Lattice parameter a, isotopically pure lattice thermal conductivity at 300 K and density of crystals of space group P3m1 that contain phosphorus

Calculated lattice parameter a, isotopically pure lattice thermal conductivity at 300 K and density are tabulated for 11 crystals of space group P3m1 that contain phosphorus. Calculations were done with PET-MAD-S 1.6 in UPET 0.3.1. The mean atomic mass is given by the chemical formula alone and was not calculated.

| crystal | a (Å) | mean atomic mass (u) | lattice thermal conductivity at 300 K, single isotopes (W/(m K)) | density (g/cm³) |
|---|---|---|---|---|
| B3SbAsP | 3.4370 | 43.3 | 178.9 | 4.998 |
| AlGa2P3 | 3.8596 | 43.2 | 51.3 | 3.530 |
| Ga6SbAs3P2 | 3.9945 | 68.9 | 21.4 | 4.997 |
| Ga2InAs2P | 4.0540 | 72.5 | 16.9 | 5.068 |
| Ga3SbAsP | 4.0630 | 72.8 | 21.6 | 5.063 |
| Al3SbAsP | 4.0745 | 51.4 | 31.7 | 3.534 |
| AlInAsP | 4.0812 | 61.9 | 35.6 | 4.235 |
| AlIn2AsP2 | 4.1161 | 65.6 | 32.7 | 4.398 |
| GaInSbP | 4.2042 | 84.3 | 8.5 | 5.117 |
| Ga2InSb2P | 4.2632 | 88.1 | 8.2 | 5.252 |
| In3SbAsP | 4.3570 | 95.4 | 11.7 | 5.364 |

A higher mean atomic mass mostly goes with a lower isotopically pure lattice thermal conductivity at 300 K here. Against this trend, the isotopically pure lattice thermal conductivity at 300 K of B3SbAsP (178.9 W/(m K)) is higher than that of AlGa2P3 (51.3 W/(m K)), even though the mean atomic mass of B3SbAsP (43.3 u) is higher than that of AlGa2P3 (43.2 u).